Calculations with LDA in VASP supplied the elastic constant C44, Poisson's ratio, density and volume per atom shown for the 17 crystals of two elements in this table.

\begin{tabular}{lrrrr}
\hline
crystal & C44 (GPa) & Poisson's ratio & density (g/cm³) & volume per atom (Å³) \\
\hline
TiGe (rock salt) & 8 & 0.375 & 6.12 & 16.36 \\
CdTe (wurtzite) & 12 & 0.355 & 6.01 & 33.14 \\
ZnHg (P4/mmm) & 16 & 0.450 & 12.27 & 18.00 \\
ZnSe (wurtzite) & 25 & 0.315 & 5.52 & 21.73 \\
Mg2Sn (antifluorite) & 34 & 0.237 & 3.75 & 24.70 \\
YRh (CsCl type) & 42 & 0.368 & 8.45 & 18.85 \\
Si3As4 (P-43m) & 54 & 0.238 & 4.37 & 20.83 \\
Cr3Ge2 (P-6m2) & 56 & 0.350 & 7.57 & 13.22 \\
RuGe (CsCl type) & 57 & 0.346 & 10.87 & 13.27 \\
Zn2C (antifluorite) & 72 & 0.266 & 7.22 & 10.94 \\
NiMo3 (Pm-3n) & 85 & 0.320 & 10.39 & 13.84 \\
AlPd (CsCl type) & 93 & 0.357 & 8.03 & 13.79 \\
VMn (CsCl type) & 94 & 0.300 & 7.91 & 11.12 \\
MnNi2 (CdI2 type) & 113 & 0.310 & 9.54 & 10.00 \\
WO2 (rutile) & 158 & 0.293 & 11.03 & 10.83 \\
NiIr3 (P4/mmm) & 247 & 0.267 & 20.22 & 13.04 \\
SiO2 (rutile) & 252 & 0.215 & 4.31 & 7.72 \\
\hline
\end{tabular}

As a rule, though with exceptions, a crystal whose volume per atom is larger has a lower elastic constant C44. Not every pair follows it, however. For Mg2Sn the volume per atom is 24.70 Å³ and for TiGe it is 16.36 Å³, so Mg2Sn has the larger volume per atom, but its elastic constant C44 of 34 GPa is higher than the 8 GPa found for TiGe. The highest elastic constant C44 in the set belongs to SiO2 (252 GPa), and the lowest belongs to TiGe (8 GPa).